Listed here are 12 crystals of three elements together with their shear modulus, density and elastic constant C33. The calculations used PBEsol as implemented in Quantum ESPRESSO 7.5.

| crystal | shear modulus (GPa) | density (g/cm³) | C33 (GPa) |
|---|---|---|---|
| SrAl2C2 (P-3m1) | 105 | 3.95 | 256.7 |
| Co3PtSi4 (R3) | 88 | 8.79 | 383.2 |
| NaLiBr2 (P4/mmm) | 15 | 3.39 | 50.4 |
| Pb2ClF3 (R3m) | 14 | 6.85 | 67.6 |
| ZnPdF6 (R-3) | 27 | 4.85 | 91.1 |
| Zn3Hg2Te5 (I-4m2) | 19 | 6.71 | 64.3 |
| ZnBeS2 (R3m) | 45 | 3.45 | 179.6 |
| AlIn4Sb5 (I-4m2) | 22 | 5.45 | 62.9 |
| YAgS2 (R-3m) | 18 | 5.33 | 86.9 |
| AlGeP (P3m1) | 47 | 3.40 | 161.1 |
| InAsO3 (R3m) | 23 | 5.06 | 90.2 |
| NiCu2Hg (P4/mmm) | 59 | 12.24 | 210.3 |

No clear trend links elastic constant C33 to density in this set.